The table below lists formation energy, volume per atom, minimum direct gap and density for 14 crystals of space group R-3m, all calculated at the PBEsol level with GPAW 26.7.0.

| crystal | formation energy (eV/atom) | volume per atom (Å³) | minimum direct gap (eV) | density (g/cm³) |
|---|---|---|---|---|
| Y4Zr3HfO14 | -3.582 | 12.82 | 2.80 | 6.08 |
| Y4HfTi3O14 | -3.469 | 11.85 | 2.94 | 5.74 |
| BaSnF4 | -3.007 | 17.80 | 3.84 | 5.16 |
| CsNaF2 | -2.574 | 18.84 | 5.63 | 4.27 |
| KIF2 | -1.851 | 23.40 | 2.67 | 3.62 |
| KLaTe2 | -1.444 | 37.50 | 2.02 | 4.80 |
| AgHF2 | -1.249 | 13.91 | 1.41 | 4.38 |
| NaAgBr2 | -1.021 | 24.46 | 2.10 | 4.93 |
| NaTaN2 | -0.989 | 11.81 | 1.86 | 8.15 |
| Li4PCl | -0.967 | 18.01 | 0.62 | 1.45 |
| Mg6AsP3 | -0.466 | 21.87 | 0.61 | 2.38 |
| Na4HgP2 | -0.349 | 25.95 | 1.08 | 3.24 |
| SiGe5N8 | -0.286 | 9.73 | 2.11 | 6.13 |
| ZnSnN2 | 0.160 | 11.09 | 0.77 | 7.94 |

Among these crystals, KLaTe2 has the largest volume per atom (37.50 Å³) and SiGe5N8 the smallest (9.73 Å³). Where the density is higher, the volume per atom is usually smaller. For KLaTe2 and Li4PCl, things go the other way: KLaTe2 leads in density with 4.80 g/cm³ against 1.45 g/cm³, but its volume per atom is larger, at 37.50 Å³ compared with 18.01 Å³. Mean atomic mass decides the comparison here: 108.30 u for KLaTe2 against 15.70 u for Li4PCl. Density is that mass divided by the volume per atom, so KLaTe2 ends up denser even though its volume per atom is larger. Of the crystals listed, 3 contain nitrogen. Their mean volume per atom is 10.88 Å³, while the remaining ones average 20.58 Å³.